For 15 crystals of three elements, the table gives the minimum direct gap, refractive index and birefringence as LDA calculations in VASP 6.6.1 yield them. All calculations start from structures that r2SCAN had already relaxed.

| crystal | structure | minimum direct gap (eV) | long-wavelength refractive index | birefringence, extraordinary less ordinary index |
|---|---|---|---|---|
| HfSiO4 | I4_1/amd | 5.665 | 2.0 | 0.054 |
| RbAsF6 | R-3 | 5.522 | 1.4 | 0.012 |
| ThSiO4 | I4_1/amd | 4.971 | 1.9 | 0.059 |
| CaGeO3 | R-3 | 4.348 | 1.9 | -0.065 |
| SiC2N4 | Pn-3m | 4.240 | 1.6 | 0.000 |
| HfZnO3 | R-3 | 4.154 | 2.2 | -0.127 |
| LiLaO2 | P6_3/mmc | 3.277 | 1.9 | -0.273 |
| LaAgO2 | P6_3/mmc | 2.923 | 2.2 | -0.046 |
| ZnGeO3 | R-3 | 2.655 | 2.1 | -0.033 |
| YAuO2 | R-3m | 2.558 | 2.4 | -0.119 |
| LaCuO2 | P6_3/mmc | 2.458 | 2.2 | -0.085 |
| CdCN2 | R-3m | 2.313 | 2.1 | 0.730 |
| ScIn3O6 | R3 | 2.242 | 2.2 | -0.067 |
| ZnGeO3 | R3c | 1.822 | 2.2 | -0.018 |
| AlAgS2 | P6_3/mmc | 1.688 | 2.7 | 0.275 |

Of all entries, CdCN2 shows the highest birefringence (0.730), while LiLaO2 shows the lowest (-0.273). Across the table, the refractive index and the birefringence appear unrelated. A mean birefringence of -0.065 characterizes the 11 crystals that contain oxygen, while the remaining crystals average 0.254.